I ran PET-MAD-S 1.6 calculations in UPET 0.3.1 on 9 crystals of four elements, and the table below collects their Poisson's ratio, maximum zone-centre phonon frequency without LO shift and elastic constant C33.

```
crystal,structure,Poisson's ratio,"max. phonon at Γ, no LO shift (cm⁻¹)",C33 (GPa)
AlInBiP,R3m,0.31,328,106.61
CdSnTeS,P4/mmm,0.28,163,135.38
Al3Ga2AsP4,R3m,0.25,465,158.51
Hf6AlSiC4,P-6m2,0.21,611,254.80
Y2Sc2InN5,I4/mmm,0.20,634,307.32
Al3GaIn2N6,P3m1,0.28,820,355.38
B5SbAsP3,R3m,0.17,783,372.06
K2TaVO6,P4/mmm,0.22,755,392.07
Ta2VCN2,P3m1,0.20,719,746.77
```

On the whole, a higher elastic constant C33 mostly comes with a lower Poisson's ratio here. K2TaVO6 and Y2Sc2InN5 do not fit the tendency. With 392.07 GPa against 307.32 GPa, K2TaVO6 has the higher elastic constant C33, while its Poisson's ratio of 0.22 is higher than the 0.20 of Y2Sc2InN5. Whether each crystal here can actually be made is beyond what these calculations show. Some exist only on paper.